The table lists the band gap and density of 6 crystals that contain germanium. All values were calculated with PBE+D3(BJ) in VASP 6.6.1.

| crystal | band gap (eV) | density (g/cm³) |
|---|---|---|
| ZnSiGe2Te2 (R3m) | 0.0 | 5.24 |
| CdGe2SnTe2 (R3m) | 0.0 | 5.81 |
| Ge3Se2S4 (P-1) | 0.2 | 4.58 |
| Ge2Se3S (P-3m1) | 0.0 | 5.32 |
| SiGeO4 (Cmmm) | 2.7 | 5.19 |
| GeO2 (P3_221) | 3.0 | 4.17 |

The table shows an inverse link. A larger band gap mostly comes with a lower density. SiGeO4 does not fit the pattern when set beside Ge3Se2S4. Its band gap is larger (2.7 eV against 0.2 eV). Its density is higher (5.19 g/cm³ against 4.58 g/cm³).